Using the unnamed code with r2SCAN, we computed minimum direct gap, ionisation energy and electron affinity for 8 films with (11-20) faces that contain selenium. The values follow. Prior to these runs, each structure was relaxed with PBEsol.

```json
[
  {"crystal": "InCuSe2(11-20)", "crystal structure": "R3m", "film": "6.1 Å", "minimum direct gap (eV)": 0.512, "ionisation energy (eV)": 4.95, "electron affinity (eV)": 4.524},
  {"crystal": "Hg5Te2Se2S(11-20)", "crystal structure": "R3m", "film": "8.8 Å", "minimum direct gap (eV)": 0.866, "ionisation energy (eV)": 5.33, "electron affinity (eV)": 4.459},
  {"crystal": "ZnHg4Te4Se(11-20)", "crystal structure": "R3m", "film": "4.5 Å", "minimum direct gap (eV)": 1.673, "ionisation energy (eV)": 5.29, "electron affinity (eV)": 3.621},
  {"crystal": "ZnHgTeSe(11-20)", "crystal structure": "R3m", "film": "4.3 Å", "minimum direct gap (eV)": 1.915, "ionisation energy (eV)": 5.56, "electron affinity (eV)": 3.646},
  {"crystal": "ZnHgSeS(11-20)", "crystal structure": "R3m", "film": "4.1 Å", "minimum direct gap (eV)": 2.057, "ionisation energy (eV)": 5.90, "electron affinity (eV)": 3.842},
  {"crystal": "Zn4Se3S(11-20)", "crystal structure": "R3m", "film": "9.8 Å", "minimum direct gap (eV)": 2.500, "ionisation energy (eV)": 6.01, "electron affinity (eV)": 3.510},
  {"crystal": "MgZn4Se4S(11-20)", "crystal structure": "R3m", "film": "8.0 Å", "minimum direct gap (eV)": 2.708, "ionisation energy (eV)": 6.12, "electron affinity (eV)": 3.414},
  {"crystal": "MgCdSeS(11-20)", "crystal structure": "P3m1", "film": "4.2 Å", "minimum direct gap (eV)": 3.265, "ionisation energy (eV)": 6.60, "electron affinity (eV)": 3.339}
]
```

With 4.524 eV, InCuSe2(11-20) tops the table in electron affinity. At the bottom is MgCdSeS(11-20), with 3.339 eV. A larger electron affinity mostly goes with a smaller minimum direct gap. An exception: ZnHgSeS(11-20) has the larger electron affinity (3.842 eV against 3.621 eV for ZnHg4Te4Se(11-20)) but a larger minimum direct gap (2.057 eV against 1.673 eV). The 5 crystals that contain zinc have a mean electron affinity of 3.607 eV, the others one of 4.107 eV.